### Density, volume per atom and formation energy results for crystals that contain bismuth

For 10 crystals that contain bismuth, the density, volume per atom and formation energy were calculated at the SevenNet-0+D3(BJ) level in SevenNet 0.13.0. The results are tabulated below. The mean atomic mass was not a result of the calculations. It followed from the chemical formula.

\begin{tabular}{lrrrrr}
\hline
crystal & structure & density (g/cm³) & volume per atom (Å³) & mean atomic mass (u) & formation energy (eV/atom) \\
\hline
BiTeCl & P6\_3mc & 6.34 & 32.5 & 124.01 & -0.6710 \\
LaScAl4Bi2O12 & P-42m & 7.17 & 10.4 & 45.09 & -2.7599 \\
TaBi2SbO8 & Cm & 8.60 & 13.7 & 70.72 & -1.8989 \\
NbPb2BiO6 & Amm2 & 7.89 & 17.1 & 81.23 & -1.6780 \\
KLiBi2O6 & R32 & 6.70 & 13.9 & 56.00 & -1.1992 \\
BiSbTe3 & R3m & 7.30 & 32.4 & 142.71 & -0.1991 \\
ScAl2BiO6 & P4\_2/mcm & 6.61 & 10.2 & 40.39 & -2.6776 \\
LiHf2BiO6 & P4/mmm & 8.21 & 13.5 & 66.89 & -2.6448 \\
Ga2BiSbTe6 & Pm & 6.58 & 31.2 & 123.58 & -0.2172 \\
BiSI & Pnma & 6.82 & 29.9 & 122.65 & -0.6636 \\
\hline
\end{tabular}

Of all entries, BiSbTe3 had the highest formation energy (-0.1991 eV/atom) and LaScAl4Bi2O12 the lowest (-2.7599 eV/atom). A higher formation energy mostly went together with a larger volume per atom. Against the tendency, Ga2BiSbTe6 shows a higher formation energy than BiTeCl (-0.2172 eV/atom vs. -0.6710 eV/atom), while its volume per atom is smaller (31.2 Å³ vs. 32.5 Å³).